**Table of elastic constant C12, elastic constant C13 and elastic constant C44 for crystals that contain oxygen**

We calculated the elastic constant C12, elastic constant C13 and elastic constant C44 of 16 crystals that contain oxygen. The method was PET-OMAD-S+D3(BJ), and the program was UPET 0.3.1. The results are in the table. These were calculated crystals. The calculations did not show that all can be made, and some exist only on paper.

| crystal | structure | C12 (GPa) | C13 (GPa) | C44 (GPa) |
|---|---|---|---|---|
| Li2NbBiO6 | R3 | 79.52 | 10.6 | 45.8 |
| Li2VBiO6 | R3 | 89.33 | 18.8 | 32.1 |
| LiTaO3 | P4/mbm | 125.97 | 48.0 | 64.5 |
| NaTaO3 | P4/mbm | 83.59 | 64.3 | 84.5 |
| HfO2 | P4_2/nmc | 226.86 | 64.4 | 41.9 |
| ZrO2 | P4_2/nmc | 212.63 | 67.3 | 52.0 |
| LaOF | R-3m | 4.87 | 87.5 | 73.3 |
| GaWBiO6 | P312 | 123.57 | 97.2 | 68.1 |
| GaBiSO6 | P312 | 150.49 | 103.6 | 81.6 |
| ZnO | wurtzite | 130.35 | 114.3 | 31.6 |
| GeSn3O8 | R-3 | 160.97 | 116.8 | 97.7 |
| SnO2 | P4_2/mnm | 241.63 | 143.4 | 89.1 |
| SnO2 | rutile | 226.53 | 143.7 | 89.5 |
| TiO2 | rutile | 296.19 | 161.7 | 119.3 |
| TiO2 | P4_2/mnm | 425.27 | 161.8 | 119.1 |
| GeO2 | rutile | 198.87 | 166.4 | 150.7 |

The elastic constant C44 ranged from 31.6 GPa for ZnO to 150.7 GPa for GeO2. We saw a tendency in the table. Where the elastic constant C44 was higher, the elastic constant C13 was mostly higher too. NaTaO3 went against this. Its elastic constant C44 was higher than that of ZnO (84.5 GPa against 31.6 GPa). Yet its elastic constant C13 was lower: 64.3 GPa against 114.3 GPa. Compare Li2VBiO6 with ZnO. Their elastic constant C44 values were close, 32.1 GPa and 31.6 GPa. Their elastic constant C13 values, 18.8 GPa and 114.3 GPa, were clearly apart.